## The minimum direct gap and longitudinal speed of sound of crystals that contain arsenic

We report the calculated minimum direct gap and longitudinal speed of sound of 9 crystals that contain arsenic. All values come from r2SCAN+D4 runs in the unnamed plane-wave code.

| crystal | structure | minimum direct gap (eV) | longitudinal speed of sound (km/s) |
|---|---|---|---|
| BAs | zinc blende | 3.45 | 7.916 |
| AlAs | zinc blende | 2.71 | 6.077 |
| CaMg2As2 | P-3m1 | 2.39 | 5.699 |
| Al4AsP3 | Amm2 | 1.78 | 7.532 |
| Ga4AsP3 | Amm2 | 1.73 | 5.977 |
| GaAlAs2 | R3m | 1.41 | 5.525 |
| GaAs | zinc blende | 1.06 | 5.105 |
| In3AsP2 | I-4m2 | 0.74 | 4.662 |
| Ga3InAs4 | P-43m | 0.64 | 4.811 |

The highest longitudinal speed of sound belongs to BAs (7.916 km/s), the lowest to In3AsP2 (4.662 km/s). Crystals with a higher longitudinal speed of sound tend to have a larger minimum direct gap as well. The trend does not hold for Al4AsP3 and AlAs. Although the longitudinal speed of sound of Al4AsP3 is higher (7.532 km/s versus 6.077 km/s), its minimum direct gap, 1.78 eV, is smaller than that of AlAs, 2.71 eV. Along the series BAs 7.916 km/s, AlAs 6.077 km/s, GaAs 5.105 km/s, where one element moves down its group, the longitudinal speed of sound falls at each step.